This table covers 10 films with (110) faces. The columns give density of states near the Fermi level and work function, calculated with PBE in CP2K. These calculations start from structures relaxed with another method, PBEsol.

| crystal | crystal structure | film | DOS within 0.2 eV of the Fermi level (states/eV per atom) | work function (eV) |
|---|---|---|---|---|
| Al5Sb2P3(110) | – | 10 Å, Sb at the surface | 0.091 | 4.39 |
| Au(110) | fcc | 17.3 Å | 0.283 | 5.04 |
| Sr3CaCd2P3Br3(110) | – | 9 Å, Cd at the surface | 0.326 | 3.89 |
| TaNbC2(110) | P4/mmm | 6.7 Å | 0.380 | 3.48 |
| ZrHfNbN3(110) | I4mm | 6.7 Å | 0.455 | 2.52 |
| CoSi(110) | CsCl type | 5.8 Å | 0.602 | 5.02 |
| TaW3(110) | Fm-3m | 9.0 Å | 0.727 | 4.69 |
| ScTaAlGa(110) | Pmm2 | 9.4 Å | 0.766 | 4.35 |
| Ti3Co2NiSi3(110) | Amm2 | 6.9 Å | 0.844 | 4.20 |
| WMoN(110) | I4_1md | 4.5 Å | 0.958 | 4.15 |

Au(110) has the largest work function in the table, 5.04 eV. The smallest work function belongs to ZrHfNbN3(110), with 2.52 eV. Here the density of states near the Fermi level says little about the work function. No clear trend is seen.